### Minimum direct gaps of crystals that contain silicon

For 15 crystals that contain silicon, we worked out the minimum direct gaps. The method was PBE0, and the program was VASP. The table shows the values. The structures used here come from an earlier relaxation with PBEsol. The mean atomic mass is not a calculated result. It follows from the formula.

| crystal | mean atomic mass (u) | minimum direct gap (eV) |
|---|---|---|
| SiO2 (P3_121) | 20.03 | 8.7 |
| ScGaSi2O7 (C2) | 25.71 | 6.9 |
| SiGe3O8 (C2) | 31.16 | 6.5 |
| ScInSi2O7 (C2) | 29.81 | 6.2 |
| Si2SnO6 (C222) | 30.10 | 5.9 |
| SiC (wurtzite) | 20.05 | 5.8 |
| Si3Ge3N8 (R3) | 29.59 | 5.5 |
| SiC (P3m1) | 20.05 | 4.7 |
| Mg4SiPbO8 (F-43m) | 32.89 | 4.1 |
| SiSnC2 (P3m1) | 42.70 | 3.7 |
| Si11Ge3 (R3m) | 37.63 | 2.4 |
| Si5Ge (C2/m) | 35.51 | 2.1 |
| Si3Pb3N8 (P-6) | 58.42 | 2.0 |
| Si5Sn (I-4m2) | 43.19 | 1.5 |
| SiGe3 (P3m1) | 61.49 | 1.4 |

The minimum direct gap is largest for SiO2, at 8.7 eV. It is smallest for SiGe3, at 1.4 eV. There is a trend in the table. Crystals with a higher mean atomic mass tend to have a smaller minimum direct gap. The trend does not hold for SiGe3O8 and SiC (P3m1). SiGe3O8 has a mean atomic mass of 31.16 u and SiC (P3m1) one of 20.05 u. Still, the minimum direct gap of SiGe3O8 is larger: 6.5 eV against 4.7 eV.